We look at 11 crystals of space group P4/mmm. Their mean nearest-neighbour distance, Drude plasma energy and maximum zone-centre phonon frequency without LO shift were calculated with PBE. The code was GPAW.

| crystal | mean nearest-neighbour distance (Å) | Drude plasma energy (eV) | max. phonon at Γ, no LO shift (cm⁻¹) |
|---|---|---|---|
| TiNbC2 | 2.204 | 5.86 | 595.2 |
| TaNbC2 | 2.232 | 7.65 | 602.6 |
| HfNbC2 | 2.278 | 6.03 | 628.9 |
| NbMo | 2.677 | 8.11 | 246.6 |
| AlCu | 2.630 | 8.21 | 247.6 |
| FePt | 2.700 | 6.51 | 228.7 |
| IrRu | 2.710 | 9.76 | 168.4 |
| ZnNi | 2.522 | 6.20 | 250.0 |
| AgAu | 2.920 | 8.41 | 147.0 |
| Al3Ag | 2.862 | 9.40 | 282.7 |
| RhIr | 2.719 | 9.58 | 205.9 |

Sort the crystals by Drude plasma energy. The mean nearest-neighbour distance then mostly rises along the list. So a higher Drude plasma energy tends to go with a larger mean nearest-neighbour distance. IrRu and AgAu are one exception. The Drude plasma energy of IrRu is higher (9.76 eV against 8.41 eV). But its mean nearest-neighbour distance is smaller (2.710 Å against 2.920 Å). Compare also TaNbC2 with ZnNi. The Drude plasma energy is higher for TaNbC2 (7.65 eV) than for ZnNi (6.20 eV). The mean nearest-neighbour distance of TaNbC2 (2.232 Å) is nevertheless smaller than that of ZnNi (2.522 Å). The Drude plasma energy ranges from 5.86 eV for TiNbC2 to 9.76 eV for IrRu.